Computed density and shear modulus for a set of crystals of two elements

The table below lists the density and shear modulus of 11 crystals of two elements. All values were calculated with PBEsol in VASP.

| crystal | density (g/cm³) | shear modulus (GPa) |
|---|---|---|
| SiC3 (Imm2) | 3.31 | 261 |
| ZrS2 (Fd-3m) | 3.78 | 28 |
| BaGe2 (CdI2 type) | 5.82 | 31 |
| ZnSe2 (Pa-3) | 6.10 | 30 |
| B2Te5 (I4/m) | 6.15 | 25 |
| TiNb (CsCl type) | 7.00 | 8 |
| SrPb (P4/mmm) | 7.51 | 21 |
| Co2Cu (CdI2 type) | 9.38 | 94 |
| Co3Ag (Pmmm) | 9.80 | 72 |
| TaAg (Cmmm) | 14.08 | 41 |
| Pt4Mo (I4/m) | 19.49 | 128 |

We find no clear connection between density and shear modulus among these crystals. The density ranges from 3.31 g/cm³ for SiC3 to 19.49 g/cm³ for Pt4Mo.